## Calculated maximum atomic spin moment and maximum gap near the Fermi level of point defects in crystals that contain nitrogen

Calculations with PBE in GPAW 26.7.0 give the maximum atomic spin moment and maximum gap near the Fermi level of the 11 point defects in crystals that contain nitrogen listed here. The geometries come from an earlier relaxation with r2SCAN.

```
crystal,crystal structure,defect,max. spin moment of an atom (μB),max. gap near the Fermi level (eV)
HfGe5N8,I-4,"Al-doped, cell of 28 atoms",0.033,1.87
Y2ScInN4,Cm,25% Ba,0.126,0.95
Sc2GaIn2N5,Cm,"C-doped, cell of 30 atoms",0.139,1.37
Si3Ge3N8,R3,"Sb-doped, cell of 28 atoms",0.164,1.33
Sr2ZnN2,I4/mmm,"Bi-doped, cell of 25 atoms",0.166,0.57
Si5GeN8,Pm,20% Ga,0.167,3.49
Si2GeN4,Pm,"Sb-doped, cell of 28 atoms",0.170,1.65
NaNO3,R-3c,16.7% F,0.188,2.44
Al2GaInN4,I-4,"Ga vacancy, cell of 39 atoms",0.217,1.41
Al2InN3,Cmc2_1,"Al vacancy (site 1 of 2), cell of 23 atoms",0.238,0.73
GaN,wurtzite,"Fe-doped, cell of 48 atoms",3.667,1.17
```

In this table, the maximum atomic spin moment and the maximum gap near the Fermi level show no clear relation to each other.